The table lists 18 crystals of space group P3m1 that contain selenium with their elastic constant C33 and elastic constant C11. All values were calculated with MACE-MPA-0+D3(BJ) in MACE.

```
crystal        C33 (GPa)  C11 (GPa)
Al2SeS              25.1       97.5
TiSn3Se5S3          28.4      108.2
SnSeS               30.4      109.7
AlIn7Te2Se3S3       34.9       61.0
Sn5Se2S8            36.1      127.9
Zr2Hf3Se7S3         37.8      120.9
In8Se7S             38.1       67.8
In2SeS              43.0       71.6
Ga2SeS              45.9      103.7
Hf4SeS7             47.0      149.9
Hf2SeS3             47.4      141.1
Hf5SeS9             47.9      149.4
Zr2TiSe3S3          50.3      130.2
Ga4Se3S             52.7       96.8
Mg2Hg4Te3Se3        59.4       59.9
ScAlSe3             61.3       93.4
Zn2TeSe            103.9       84.5
MgZn2Se3           104.0       89.2
```

Among these crystals, the elastic constant C33 of MgZn2Se3 is highest, namely 104.0 GPa. That of Al2SeS is lowest, namely 25.1 GPa. The table gives no sign of a clear link between the elastic constant C33 and the elastic constant C11. In the series Al2SeS 25.1 GPa, Ga2SeS 45.9 GPa, In2SeS 43.0 GPa, one element is replaced by the next one down its group. The elastic constant C33 neither rises nor falls all the way. We may divide the table into two groups. The 14 crystals that contain sulfur have a mean elastic constant C33 of 40.4 GPa. The others have one of 82.2 GPa. In elastic constant C33, Zr2Hf3Se7S3 and In8Se7S are nearly alike, at 37.8 GPa and 38.1 GPa. In elastic constant C11 they differ clearly, at 120.9 GPa and 67.8 GPa.